The table lists the density of states near the Fermi level and mean nearest-neighbour distance of 10 films with (100) faces. All values were calculated with PBEsol in Quantum ESPRESSO.

| crystal | crystal structure | film | DOS within 0.2 eV of the Fermi level (states/eV per atom) | mean nearest-neighbour distance (Å) |
|---|---|---|---|---|
| CaLi2(100) | I4/mmm | 13.3 Å | 0.81 | 3.17 |
| CaPd2As2(100) | I4/mmm | 6.4 Å | 0.39 | 2.57 |
| HfTi2(100) | C2/m | 7.3 Å | 1.79 | 2.78 |
| Ca3Hg2(100) | P4/mbm | 4.2 Å | 0.85 | 3.06 |
| Ti4CN(100) | I-4m2 | 8.3 Å | 0.56 | 2.03 |
| NbVSe4(100) | Cmmm | 17.3 Å | 0.73 | 2.44 |
| BaNbMnAs2(100) | I-4m2 | 6.0 Å | 0.58 | 2.63 |
| CoNiSi4(100) | C2/m | 18.5 Å | 0.19 | 2.28 |
| RuO2(100) | rutile | 8.9 Å | 0.55 | 1.91 |
| Cd3Os4Si3(100) | C2/m | 14.0 Å | 0.76 | 2.51 |

The mean nearest-neighbour distance ranges from 1.91 Å for RuO2(100) to 3.17 Å for CaLi2(100). The density of states near the Fermi level and the mean nearest-neighbour distance tend to rise together. A higher density of states near the Fermi level usually comes with a larger mean nearest-neighbour distance. Compare HfTi2(100) and CaLi2(100). The density of states near the Fermi level of HfTi2(100) is higher: 1.79 states/eV per atom against 0.81 states/eV per atom. But its mean nearest-neighbour distance is smaller: 2.78 Å against 3.17 Å. Likewise, the density of states near the Fermi level of Ti4CN(100), 0.56 states/eV per atom, is higher than that of CaPd2As2(100), 0.39 states/eV per atom. The mean nearest-neighbour distance of Ti4CN(100) is smaller, however: 2.03 Å compared with 2.57 Å.